For 10 crystals that contain titanium we have calculated the densities of states near the Fermi level with r2SCAN, using Quantum ESPRESSO 7.5, and the results are collected in the following table. Before these calculations were made, the structures were relaxed with PBE, a different method. The mean atomic mass needs no calculation of this kind, since the formula determines it.

| crystal | DOS within 0.2 eV of the Fermi level (states/eV per atom) | mean atomic mass (u) |
|---|---|---|
| TiH (P4_2/mmc) | 0.5 | 24.44 |
| Sc3TiN4 (Pm-3m) | 0.2 | 29.85 |
| TiSi (Pnma) | 0.3 | 37.98 |
| TiS (NiAs type) | 0.6 | 39.96 |
| ZrTiN2 (P4/mmm) | 0.4 | 41.78 |
| TiAl2CoNi2 (P3m1) | 0.7 | 46.36 |
| ZrTiSi2 (Pmm2) | 0.5 | 48.82 |
| Ti5Nb (Pmmm) | 1.6 | 55.37 |
| Ti2Co3Mo3 (Amm2) | 1.3 | 70.05 |
| TiNb5 (P2/m) | 1.4 | 85.40 |

Crystals with a higher mean atomic mass tend to have a higher density of states near the Fermi level as well, though the rule is not without exceptions. Exceptions exist, and TiSi and TiH provide one. Although TiSi has the higher mean atomic mass of the two, 37.98 u against 24.44 u, its density of states near the Fermi level of 0.3 states/eV per atom is lower than that of TiH, 0.5 states/eV per atom. Of all the crystals in the table, Ti5Nb has the highest density of states near the Fermi level, 1.6 states/eV per atom, and Sc3TiN4 the lowest, 0.2 states/eV per atom.